Entries: 6 crystals of space group R-3 that contain carbon. For each, minimum direct gap and lattice parameter a as calculated with PBEsol (unnamed code). Not all of these crystals are necessarily makeable. This type of calculation does not decide that, and some exist only on paper.

| crystal | minimum direct gap (eV) | a (Å) |
|---|---|---|
| AlCuC2O6 | 1.4 | 4.57 |
| InCuC2O6 | 0.3 | 4.78 |
| GaCuC2O6 | 0.7 | 4.62 |
| CaZnC2O6 | 5.0 | 4.81 |
| C | 4.7 | 6.32 |
| ZnCdC2O6 | 4.1 | 4.79 |

C has the largest lattice parameter a in the table, 6.32 Å. AlCuC2O6 has the smallest, 4.57 Å. In most rows a larger minimum direct gap goes with a larger lattice parameter a. Counterexample: minimum direct gap of AlCuC2O6 is larger than that of InCuC2O6 (1.4 eV, 0.3 eV), yet the lattice parameter a of AlCuC2O6 is smaller (4.57 Å, 4.78 Å).